## Calculated volume per atom and density of crystals of four elements

For 17 crystals of four elements, the volume per atom and density given here were obtained from PET-MAD-S 1.6+D3(BJ) calculations carried out with UPET. The mean atomic mass is fixed by the formula of each crystal and is therefore not a calculated quantity. Whether every crystal listed here can be made is not something these calculations reveal, and some are known only as computed structures.

| crystal | structure | volume per atom (Å³) | density (g/cm³) | mean atomic mass (u) |
|---|---|---|---|---|
| Al2GaB3P6 | Cm | 15.6 | 3.029 | 28 |
| Mg3CdSe2S2 | Cm | 24.7 | 3.425 | 51 |
| SiGeN2O | Cm | 12.6 | 3.820 | 29 |
| Al6Sb3As2P | Cm | 25.3 | 3.872 | 59 |
| BaCdCl2F2 | R-3m | 24.1 | 4.122 | 60 |
| Rb2CaZnF6 | P4/mmm | 15.6 | 4.157 | 39 |
| LiIn2AgS4 | I-4 | 23.2 | 4.220 | 59 |
| Al2BAsN4 | Cm | 9.4 | 4.341 | 24 |
| Sc2Al3GaN6 | Cm | 9.4 | 4.789 | 27 |
| ZnCdAsBr | R3m | 28.0 | 4.926 | 83 |
| Zn4TeSeS2 | Cm | 22.0 | 5.015 | 67 |
| Zr3SnSe6S2 | Pm | 25.1 | 5.130 | 78 |
| In4TeSeS2 | Cm | 29.5 | 5.133 | 91 |
| GaIn3TeSe3 | Cm | 29.7 | 5.447 | 97 |
| YScGaN3 | Cm | 11.8 | 5.738 | 41 |
| LiZrAlPd | F-43m | 15.6 | 6.148 | 58 |
| Bi3SbTe4Se2 | Pm | 32.2 | 7.314 | 142 |

- Averaged over the 4 entries that contain nitrogen, the volume per atom is 10.8 Å³, compared with 23.9 Å³ for the rest.
- The volume per atom and the mean atomic mass tend to rise together: where the volume per atom is larger, the mean atomic mass is mostly higher too.
- Al2GaB3P6 and YScGaN3 go against this: Al2GaB3P6 has the larger volume per atom of the two (15.6 Å³ against 11.8 Å³), yet its mean atomic mass is lower (28 u against 41 u).